# Table of elastic constant C33, density and shear modulus for crystals of space group R3m

The table below contains 8 crystals of space group R3m, together with their elastic constant C33, density and shear modulus as calculated in UPET 0.3.1 with PET-MAD-S 1.6.

```
crystal      C33 (GPa)  density (g/cm³)  shear modulus (GPa)
InAuSb2           66.2             7.26                    8
Mg2ZnHgTe4        69.3             5.22                   15
BaSbH             37.6             4.76                   15
BaAsH             47.0             4.54                   20
BaPH              51.5             3.83                   22
Al4Ga4Sb7As      102.5             4.81                   29
Si5Ge6Sn3        130.0             4.56                   35
Zr4HfCN4         353.1             8.28                  142
```

The elastic constant C33 is highest for Zr4HfCN4, at 353.1 GPa, and lowest for BaSbH, at 37.6 GPa. On the whole, a higher shear modulus goes together with a higher elastic constant C33 in this table. An exception is found in BaAsH and InAuSb2: although the shear modulus of BaAsH is higher (20 GPa against 8 GPa), its elastic constant C33 is lower than that of InAuSb2 (47.0 GPa against 66.2 GPa). Averaged over the 3 crystals that contain barium, the elastic constant C33 is 45.4 GPa. For the remaining crystals the mean is 144.2 GPa. The series BaPH 51.5 GPa, BaAsH 47.0 GPa, BaSbH 37.6 GPa exchanges one element for the next heavier member of its group. At each step, the elastic constant C33 becomes smaller.